## Computed formation energy, mean nearest-neighbour distance and net spin moment per atom for a set of crystals of three elements

Each of the 10 crystals of three elements in this table has its formation energy, mean nearest-neighbour distance and net spin moment per atom from a PBEsol calculation run in VASP 6.6.1.

\begin{tabular}{lrrr}
\hline
crystal & formation energy (eV/atom) & mean nearest-neighbour distance (Å) & net moment per atom (μB) \\
\hline
FeSbS3 (R3c) & -0.269 & 2.30 & 0.0 \\
Cu3Sn4O12 (Im-3) & -1.263 & 1.91 & 0.1 \\
TiIn3N4 (Pm-3m) & -0.146 & 2.29 & 0.1 \\
NiMoSi (half-Heusler) & -0.009 & 2.40 & 0.4 \\
LaGdP12 (Fm-3m) & 0.697 & 2.35 & 0.5 \\
Co2RhIr (Cm) & 0.047 & 2.52 & 0.6 \\
CrWN2 (R-3m) & -0.312 & 2.08 & 0.7 \\
Cr2CdO4 (spinel) & -1.767 & 2.02 & 0.9 \\
SmVO3 (cubic perovskite) & -2.950 & 2.06 & 1.1 \\
Fe6CoPd (Amm2) & 0.055 & 2.44 & 2.2 \\
\hline
\end{tabular}

At the top stands Co2RhIr, whose mean nearest-neighbour distance of 2.52 Å is the largest in the table. At the other end lies Cu3Sn4O12, at 1.91 Å. As a rule, though not without exceptions, the mean nearest-neighbour distance is larger where the formation energy is higher.

One pair that goes against it is Cu3Sn4O12 and SmVO3. Although Cu3Sn4O12 has the higher formation energy, -1.263 eV/atom compared with -2.950 eV/atom, its mean nearest-neighbour distance of 1.91 Å is smaller than the 2.06 Å of SmVO3. LaGdP12 and Co2RhIr likewise do not follow the rule. The formation energy of LaGdP12 is 0.697 eV/atom and thus higher than that of Co2RhIr at 0.047 eV/atom, whereas the mean nearest-neighbour distance of LaGdP12, 2.35 Å, is smaller than that of Co2RhIr, 2.52 Å.